This table holds density, formation energy and mean nearest-neighbour distance of 14 crystals of space group R32 that contain oxygen. Each value is a MACE-MPA-0 result from MACE.

\begin{tabular}{lrrr}
\hline
crystal & density (g/cm³) & formation energy (eV/atom) & mean nearest-neighbour distance (Å) \\
\hline
SiO2 & 2.02 & -2.950 & 1.63 \\
GeO2 & 2.95 & -1.763 & 1.76 \\
LaTiAl2O6 & 5.37 & -3.099 & 1.97 \\
SnO2 & 3.12 & -1.447 & 1.97 \\
ScAl2InO6 & 4.86 & -2.844 & 1.98 \\
Al2SnPbO6 & 7.15 & -2.109 & 2.00 \\
LaYAl2O6 & 5.80 & -3.442 & 2.00 \\
LaSc2TiO6 & 4.91 & -3.344 & 2.03 \\
ZrIn2PbO6 & 7.42 & -1.893 & 2.11 \\
LuSc2BiO6 & 7.29 & -3.010 & 2.13 \\
Ba2Sc3Au3O8 & 7.23 & -1.966 & 2.15 \\
CaLaSn2O6 & 6.11 & -2.420 & 2.18 \\
LaSn2PbO6 & 7.73 & -2.007 & 2.22 \\
BaLaSn2O6 & 6.85 & -2.401 & 2.22 \\
\hline
\end{tabular}

As a rule, where the mean nearest-neighbour distance is larger, the density is higher too. Against the trend, BaLaSn2O6 has a larger mean nearest-neighbour distance than ZrIn2PbO6, 2.22 Å against 2.11 Å, and a density that is lower, 6.85 g/cm³ against 7.42 g/cm³. Mean density: 7.43 g/cm³ for the 3 crystals that contain lead, 5.14 g/cm³ for the others.